The minimum direct gap and Young's modulus of 11 crystals of space group Imma were obtained from r2SCAN calculations run in the unnamed code, and the results are tabulated here.

| crystal | minimum direct gap (eV) | Young's modulus (GPa) |
|---|---|---|
| Ca3SiSe | 0.713 | 36.6 |
| SnSeS | 0.740 | 65.4 |
| Ca3SiS | 0.875 | 47.0 |
| Ca3GeS | 0.912 | 47.3 |
| GaInCdO4 | 1.714 | 145.4 |
| ZnAlInO4 | 2.797 | 215.9 |
| MgGa2O4 | 3.446 | 259.4 |
| Mg2SnO4 | 3.468 | 192.0 |
| ZnAlGaO4 | 3.980 | 253.5 |
| ScZnAlO4 | 4.046 | 233.2 |
| YAlO3 | 4.955 | 274.8 |

In most cases, a higher Young's modulus went with a larger minimum direct gap. The tendency did not hold for MgGa2O4 and ScZnAlO4. MgGa2O4 had a Young's modulus of 259.4 GPa and a minimum direct gap of 3.446 eV, while ScZnAlO4 had 233.2 GPa and 4.046 eV, so the higher Young's modulus came with the smaller minimum direct gap. Splitting the table into the 7 crystals that contain oxygen and the rest gave mean Young's moduli of 224.9 GPa and 49.1 GPa.